Data on Poisson's ratio, Young's modulus and volume per atom for crystals that contain mercury

Using UPET 0.3.1 at the PET-OMAD-S level, we calculated the Poisson's ratio, Young's modulus and volume per atom of 14 crystals that contain mercury. The table summarizes the results.

| crystal | structure | Poisson's ratio | Young's modulus (GPa) | volume per atom (Å³) |
|---|---|---|---|---|
| Cs2HgSnTe4 | I-42m | 0.2675 | 22 | 37.731 |
| HgCdTe2 | P-4m2 | 0.3701 | 31 | 34.445 |
| Cd5HgTe6 | P31m | 0.3578 | 34 | 34.320 |
| Hg5Se4S | R3m | 0.3778 | 37 | 28.108 |
| Cd3Hg3TeSe2S3 | P31m | 0.3790 | 38 | 27.620 |
| Zn2Cd3HgSe6 | Cm | 0.3556 | 47 | 26.219 |
| CaHg | CsCl type | 0.2616 | 56 | 25.706 |
| CdHgS2 | P-4m2 | 0.3779 | 43 | 25.014 |
| MgCd2Hg3S6 | Cm | 0.3763 | 43 | 24.613 |
| MgHg2S3 | I-4m2 | 0.3757 | 43 | 24.299 |
| ZnHgSiSe4 | I-4 | 0.2815 | 52 | 24.098 |
| Y2ZnHg | Heusler | 0.3079 | 75 | 23.347 |
| LuHg | CsCl type | 0.3321 | 76 | 23.146 |
| Zn2HgS3 | P3m1 | 0.3313 | 69 | 21.095 |

Crystals with a higher Young's modulus tend to have a smaller volume per atom. Compared with MgHg2S3, CaHg has a higher Young's modulus, 56 GPa against 43 GPa, and nevertheless a larger volume per atom, 25.706 Å³ against 24.299 Å³. Averaged over the 4 crystals that contain tellurium, the Young's modulus is 31 GPa. The remaining crystals average 54 GPa.